Listed below are 8 crystals of space group P2/m together with their effective hole mass, volume per atom and density. These values were obtained from calculations with PBEsol performed in GPAW. The mean atomic mass required no calculation of the crystal and was obtained from the formula alone.

```
crystal      hole mass (mₑ)  mean atomic mass (u)  volume per atom (Å³)  density (g/cm³)
NaLaMg4P4               0.4                    38                 21.88              2.9
SiGe3O8                 1.3                    31                  9.09              5.7
BaSrHfSnO6              1.1                    62                 13.90              7.4
TiGe3O8                 1.5                    33                  9.72              5.6
Ge3SnO8                 1.3                    39                 10.12              6.4
Na3Li3I2Cl4             0.6                    40                 22.37              3.0
HfGe3O8                 1.5                    44                 10.24              7.1
Hf2GeSnO8               1.8                    56                 11.70              8.0
```

On the whole, the density increased with the effective hole mass, so that crystals with a larger effective hole mass mostly had a higher density. A comparison of TiGe3O8 and BaSrHfSnO6 gave a contrary result: TiGe3O8 had a larger effective hole mass (1.5 mₑ, against 1.1 mₑ for BaSrHfSnO6), but its density was lower (5.6 g/cm³, against 7.4 g/cm³). The effective hole mass was largest for Hf2GeSnO8, at 1.8 mₑ, and smallest for NaLaMg4P4, at 0.4 mₑ.